Using PET-OMat-S+D3(BJ) in UPET, the elastic constant C11, volume per atom and density were calculated for 13 crystals of space group P3m1 that contain phosphorus, and the results are tabulated below.

```
crystal        C11 (GPa)  volume per atom (Å³)  density (g/cm³)
Ga4In4Sb4As3P         90                  28.3            5.430
In2AsP                96                  27.0            5.150
Al4Ga2Sb4AsP         106                  26.3            4.416
Al2GaSb2P            107                  25.8            4.267
Al2GaSbP2            112                  22.9            3.714
AlGa2In3P6           122                  22.8            4.223
SiGeP2               139                  22.8            2.960
Al3Ga3As5P           135                  22.4            4.299
Al2InP3              140                  21.9            3.309
Ga2AsP               137                  21.5            4.729
Al2AsP               142                  21.5            3.092
GaInBP3              134                  18.8            4.251
Al2GaP2N             170                  16.8            3.292
```

- Of all the entries, Al2GaP2N has the highest elastic constant C11, at 170 GPa. The lowest elastic constant C11, 90 GPa, is found for Ga4In4Sb4As3P.
- The elastic constant C11 and the volume per atom broadly run in opposite directions: crystals with a higher elastic constant C11 generally have a smaller volume per atom.
- SiGeP2 and GaInBP3 run against this: SiGeP2 has the higher elastic constant C11 (139 GPa against 134 GPa), yet its volume per atom is larger, 22.8 Å³ against 18.8 Å³.
- Moving one element down its group gives Al2AsP 142 GPa, Ga2AsP 137 GPa, In2AsP 96 GPa, and the elastic constant C11 decreases at each step.
- The mean elastic constant C11 is 104 GPa over the 4 crystals that contain antimony and 135 GPa over the remainder.